### Computed substitution energy and distance to the site's neighbours for point defects in crystals that contain iridium

For 11 point defects in crystals that contain iridium, the substitution energy and distance to the site's neighbours were calculated with r2SCAN. The calculations were performed with VASP 6.6.1, and the results are collected in the table.

| crystal | crystal structure | defect | substitution energy (eV) | mean distance to neighbours (Å) |
|---|---|---|---|---|
| ScIr2 | cubic Laves | Hf-doped, cell of 24 atoms | 0.266 | 3.08 |
| NbIr | P4/mmm | Ta-doped, cell of 32 atoms | −0.142 | 2.83 |
| Ir3W | P6_3/mmc | Mo-doped, cell of 24 atoms | −0.006 | 2.74 |
| Ir | fcc | Nb-doped, cell of 36 atoms | −2.277 | 2.73 |
| IrRu | R-3m | Pt-doped, cell of 32 atoms | 0.029 | 2.73 |
| HfIr3 | Cu3Au type | Mn-doped, cell of 32 atoms | 3.856 | 2.69 |
| AlIr | CsCl type | Si-doped, cell of 32 atoms | 1.747 | 2.55 |
| Ir2P | antifluorite | Te-doped, cell of 24 atoms | 3.086 | 2.54 |
| Be2AlGaIr4 | R-3m | Si-doped, cell of 32 atoms | −0.062 | 2.48 |
| IrO2 | P4_2/mnm | Ca-doped, cell of 24 atoms | −3.094 | 2.17 |
| BaIr2B2 | I4/mmm | C-doped, cell of 25 atoms | 1.765 | 2.12 |

When the crystals are compared by substitution energy, no consistent trend in the distance to the site's neighbours is observed. The largest distance to the site's neighbours in the table is found for Hf-doped ScIr2, at 3.08 Å, and the smallest for C-doped BaIr2B2, at 2.12 Å. The defects are neutral, and their energies refer to atoms exchanged with the pure elements.